Calculations with PBEsol, run in SIESTA 5.4.2, gave the ionisation energy and minimum direct gap of 8 films with (100) faces that contain sulfur, which are listed in the table. The geometries came from an earlier relaxation with r2SCAN.

```
crystal          crystal structure    film  ionisation energy (eV)  minimum direct gap (eV)
CaSO4(100)                    Cmcm   7.0 Å                    7.32                    6.022
Lu4S5O(100)                     C2  19.6 Å                    5.37                    2.360
Li2GePbS4(100)               I-42m  13.0 Å                    6.06                    2.003
Cd5TeSe2S2(100)              I-4m2   6.5 Å                    5.37                    1.360
Pb2SeS(100)                 P4/nmm   6.4 Å                    4.54                    1.193
CdBiS2Br(100)                 C2/m   6.6 Å                    4.90                    0.822
CuSbS2(100)                   Pnma  15.0 Å                    5.05                    0.588
Cu2GeS3(100)                  Imm2   5.6 Å                    5.20                    0.241
```

Of the crystals in the table, CaSO4(100) had the highest ionisation energy, at 7.32 eV, and Pb2SeS(100) the lowest ionisation energy, at 4.54 eV. Crystals with a higher ionisation energy mostly had a larger minimum direct gap as well. Against this tendency, Cu2GeS3(100) had a higher ionisation energy than Pb2SeS(100) (5.20 eV against 4.54 eV) but a minimum direct gap that was smaller (0.241 eV against 1.193 eV).